Minimum optical phonon frequency and maximum zone-centre phonon frequency without LO shift in crystals of space group P6_3mc that contain oxygen

For 9 crystals of space group P6_3mc that contain oxygen, minimum optical phonon frequency and maximum zone-centre phonon frequency without LO shift were calculated with SevenNet-l3i5, using SevenNet. The results are collected below. Unlike the other values, the mean atomic mass comes directly from the formula.

```
crystal,mean atomic mass (u),min. optical phonon at Γ (cm⁻¹),"max. phonon at Γ, no LO shift (cm⁻¹)"
ZnO,41,65.74,527.85
MgCd4O5,55,20.21,534.03
Mg2Hf3O8,55,58.28,653.36
Mg2Ge3O8,30,83.48,733.40
SiPb6O8,93,-27.45,809.92
SiGe6O8,39,-148.27,811.08
TiSiO4,23,16.19,1058.35
SnSiO4,35,-118.37,1085.98
AlNO4,17,-166.47,1190.42
```

A higher maximum zone-centre phonon frequency without LO shift tends to come with a lower minimum optical phonon frequency. The trend does not always hold. Mg2Ge3O8 has a higher maximum zone-centre phonon frequency without LO shift than MgCd4O5 (733.40 cm⁻¹ against 534.03 cm⁻¹), yet its minimum optical phonon frequency is higher: 83.48 cm⁻¹ compared with 20.21 cm⁻¹.

Crystals that contain magnesium, 3 in number, average 640.26 cm⁻¹ in maximum zone-centre phonon frequency without LO shift, compared with 913.93 cm⁻¹ for the rest. No crystal in the table exceeds the maximum zone-centre phonon frequency without LO shift of AlNO4, 1190.42 cm⁻¹, and none falls below that of ZnO, 527.85 cm⁻¹.

Any negative value among the phonon frequencies marks an imaginary mode, which indicates that the structure is not stable in this arrangement.